A table of crystals of space group C2/m that contain tellurium with volume per atom, maximum zone-centre phonon frequency without LO shift and minimum optical phonon frequency

The volume per atom, maximum zone-centre phonon frequency without LO shift and minimum optical phonon frequency below are computed values. We got them with LDA in CP2K, for 10 crystals of space group C2/m that contain tellurium.

| crystal | volume per atom (Å³) | max. phonon at Γ, no LO shift (cm⁻¹) | min. optical phonon at Γ (cm⁻¹) |
|---|---|---|---|
| CuTe2C2N2 | 19.5 | 2148 | −87.00 |
| Ca2Si2Te3S3 | 23.5 | 480 | −96.51 |
| Cd2Si2Te3S3 | 22.7 | 417 | −147.12 |
| As2Te3 | 27.5 | 194 | 47.08 |
| InTe | 30.1 | 187 | 48.07 |
| Bi2Sb4Te3Se6 | 27.9 | 185 | 42.93 |
| Ge7TeSe6 | 21.6 | 183 | −93.60 |
| Ge4Te3Se | 24.3 | 172 | −100.50 |
| Ge3SnTe4 | 26.7 | 157 | −77.60 |
| Pb7TeSe6 | 27.7 | 143 | 29.85 |

Put the volume per atom next to the minimum optical phonon frequency. Mostly, when one goes up, so does the other. But look at Ge4Te3Se and CuTe2C2N2. Ge4Te3Se has the larger volume per atom, 24.3 Å³ against 19.5 Å³. Yet its minimum optical phonon frequency is lower: −100.50 cm⁻¹ against −87.00 cm⁻¹. The volume per atom runs from 19.5 Å³ for CuTe2C2N2 up to 30.1 Å³ for InTe. Keep in mind that LDA tends to underestimate volumes a little. The densities are then a little too high. Here are the phonon frequencies. Watch for negative values. Each one marks an imaginary frequency. That tells us this form of the structure is not stable.